The table lists mean nearest-neighbour distance and density for 9 crystals that contain germanium, calculated with PBE in GPAW.

```
crystal	mean nearest-neighbour distance (Å)	density (g/cm³)
Si7Ge (Cm)	2.372	2.677
MoSiGe (P2_1/m)	2.552	7.186
CeCu2SiGe (I4mm)	2.557	7.136
LaAlGe (I4_1md)	2.757	5.562
HfSi5Ge6 (C2)	2.452	4.460
ScInGeTe4 (Cccm)	2.951	5.789
HfGeO4 (P2/c)	1.921	8.164
ScInGeSe4 (I-4m2)	2.734	5.273
SiGeC (P3m1)	1.981	4.361
```

Sorting by mean nearest-neighbour distance gives no clear trend in density. Density is highest for HfGeO4 (8.164 g/cm³) and lowest for Si7Ge (2.677 g/cm³).

Volumes from PBE are usually slightly too large, which makes densities slightly too low.